This page collects the minimum direct gaps of 7 crystals of space group I4mm, as calculated with AM05 in VASP 6.6.1. Before these calculations, all structures had been relaxed using PBEsol. The mean atomic mass was worked out from the formula of each crystal, not from the calculations.

```
crystal    mean atomic mass (u)  minimum direct gap (eV)
HfSnPb2O6                    81                    2.706
TaSbO5                       55                    2.003
TiWO5                        45                    0.676
ZrHfPb2O6                    78                    2.629
HfWO5                        63                    1.504
HfTiPb2O6                    74                    2.581
TaNbO5                       51                    1.251
```

On the whole, crystals with a higher mean atomic mass also have a larger minimum direct gap, though the trend is not strict. Comparing HfWO5 and TaSbO5 shows an exception. The mean atomic mass is higher for HfWO5 (63 u) than for TaSbO5 (55 u). The minimum direct gap, however, is smaller for HfWO5 (1.504 eV) than for TaSbO5 (2.003 eV).